### Crystals of space group R-3m that contain nickel: calculated densities of states near the Fermi level

Using LDA as implemented in CP2K 2026.2, we computed the densities of states near the Fermi level of 7 crystals of space group R-3m that contain nickel. The table below summarizes these values. Before these calculations, the structures had been relaxed with PBEsol. No calculation is needed for the mean atomic mass, which follows from the formula of each crystal.

| crystal | mean atomic mass (u) | DOS within 0.2 eV of the Fermi level (states/eV per atom) |
|---|---|---|
| CoNiSi4 | 38.33 | 0.18 |
| Al4NiHg | 61.20 | 0.32 |
| TiNiSi4 | 36.48 | 0.34 |
| Al6Ni | 31.51 | 0.39 |
| NaNiO2 | 28.42 | 0.56 |
| Al3Ni2 | 39.67 | 0.61 |
| FeNi3 | 57.98 | 1.17 |

Among these crystals, FeNi3 has the highest density of states near the Fermi level at 1.17 states/eV per atom, while CoNiSi4 has the lowest at 0.18 states/eV per atom. The data give no clear sign that the mean atomic mass depends on the density of states near the Fermi level in this set.